**Lead vacancies: maximum gap near the Fermi level, defect formation energy and outward shift of the neighbours**

For 11 lead vacancies I ran PBEsol calculations in the unnamed plane-wave code to get the maximum gap near the Fermi level, defect formation energy and outward shift of the neighbours. The values are in the table.

| crystal | crystal structure | defect | max. gap near the Fermi level (eV) | defect formation energy (eV) | mean outward shift of neighbours (Å) |
|---|---|---|---|---|---|
| ScTaPb2O6 | Amm2 | Pb vacancy, cell of 29 atoms | 1.9 | 4.0 | 0.240 |
| ScNbPb2O6 | Amm2 | Pb vacancy, cell of 29 atoms | 1.8 | 4.1 | 0.234 |
| MoPbO4 | I4_1/a | Pb vacancy, cell of 23 atoms | 1.8 | 5.2 | 0.228 |
| ZrTiPb2O6 | Pmm2 | Pb vacancy, cell of 29 atoms | 1.6 | 3.8 | 0.212 |
| TiSnPb2O6 | P4mm | Pb vacancy, cell of 39 atoms | 1.8 | 4.4 | 0.186 |
| PbTiO3 | P4mm | Pb vacancy, +2% biaxial strain in the (001) plane, cell of 39 atoms | 1.8 | 4.5 | 0.088 |
| Pb7TeSe5S | R3m | Pb vacancy (site 5 of 7), cell of 41 atoms | 0.4 | 2.1 | 0.069 |
| Sn3PbO4 | – | Pb vacancy, sheet, cell of 31 atoms | 1.9 | 2.5 | 0.050 |
| Pb4TeS3 | Amm2 | Pb vacancy (site 1 of 3), cell of 31 atoms | 0.3 | 2.1 | −0.003 |
| Pb3Te2S | I4/mmm | Pb vacancy (next to 1 S and 5 Te), cell of 29 atoms | 0.5 | 1.8 | −0.046 |
| PbCl2 | Pnma | Pb vacancy, cell of 23 atoms | 2.2 | 0.5 | −0.112 |

I see a tendency for the defect formation energy to be higher where the outward shift of the neighbours is larger. Compare the Pb vacancy in ScTaPb2O6 and the Pb vacancy in PbTiO3. The outward shift of the neighbours of the Pb vacancy in ScTaPb2O6 is larger (0.240 Å against 0.088 Å), and still its defect formation energy is lower (4.0 eV against 4.5 eV). Averaged over the 7 crystals that contain oxygen, the outward shift of the neighbours is 0.177 Å. For the rest it is −0.023 Å. Of all rows, the Pb vacancy in ScTaPb2O6 shows the largest outward shift of the neighbours, at 0.240 Å. The smallest outward shift of the neighbours belongs to the Pb vacancy in PbCl2, at −0.112 Å. The defects here are neutral. Their energies refer to exchanging atoms with the pure elements.